Computed Poisson's ratio and transverse speed of sound of selected crystals that contain arsenic

The table below gives the Poisson's ratio and transverse speed of sound of 19 crystals that contain arsenic, which I calculated with GFN1-xTB in tblite 0.8.0.

```
crystal        structure  Poisson's ratio  transverse speed of sound (km/s)
B6AsP2N3            P31m             0.20                             6.560
AlB3AsP3            P3m1             0.23                             4.924
Al3AsP2             P3m1             0.29                             3.506
Al2AsP              P3m1             0.29                             3.264
Al5GaAs3P3            Cm             0.29                             3.168
AlGa2AsP2         C222_1             0.26                             3.026
Ga10SbAsP8            Pm             0.27                             2.949
Ga3InAsP3           P3m1             0.29                             2.817
Al4GaAs5             I-4             0.31                             2.610
Al5Ga2InAs6P2         Pm             0.31                             2.609
Ga4In2As3P3           Cm             0.30                             2.539
Al2Ga2SbAs2P        Aem2             0.32                             2.470
Al2Ga6As7N          P3m1             0.31                             2.401
Ga5SbAs4            Imm2             0.29                             2.336
Ga4SbAs3            Pmm2             0.29                             2.290
AlGa3SbAs3          Amm2             0.31                             2.280
In4AsP3               Pm             0.34                             2.153
In2AsP              Pmm2             0.36                             1.902
GaInAsP3            P3m1             0.39                             1.884
```

- Crystals with a higher Poisson's ratio mostly have a lower transverse speed of sound.
- The tendency does not hold for Al4GaAs5 and Ga4SbAs3. Although Al4GaAs5 has the higher Poisson's ratio, 0.31 compared with 0.29, its transverse speed of sound of 2.610 km/s is higher than the 2.290 km/s of Ga4SbAs3.
- The transverse speed of sound is highest for B6AsP2N3 and lowest for GaInAsP3.